### Crystals of space group Pm: volume per atom and density

For 8 crystals of space group Pm, we calculated the volume per atom and density with GFN1-xTB in tblite 0.8.0, and the results are listed in the table. The mean atomic mass follows from the formula of each crystal and was not calculated.

```
crystal       volume per atom (Å³)  density (g/cm³)  mean atomic mass (u)
In6As5P                      27.82             5.44                  91.2
AlGa3SbAs2P                  24.12             4.64                  67.3
Al4Ga4SbAs7                  23.44             4.57                  64.6
Si4Ge11Sn                    24.08             4.44                  64.4
AlGaIn6P8                    25.23             4.25                  64.6
Al3InAs3P                    22.58             4.15                  56.4
Al2Ga2SbAsP2                 23.18             4.05                  56.5
Al2GaInP4                    22.73             3.31                  45.3
```

If we sort the table by volume per atom, In6As5P comes out on top with 27.82 Å³ and Al3InAs3P at the bottom with 22.58 Å³. In most cases, going to a crystal with a larger volume per atom also brings a higher mean atomic mass. A counterexample is Si4Ge11Sn, which has a larger volume per atom than Al4Ga4SbAs7 (24.08 Å³ against 23.44 Å³) and still a mean atomic mass that is lower (64.4 u against 64.6 u). These results do not tell us whether each crystal can be made. Some of them exist only as calculations.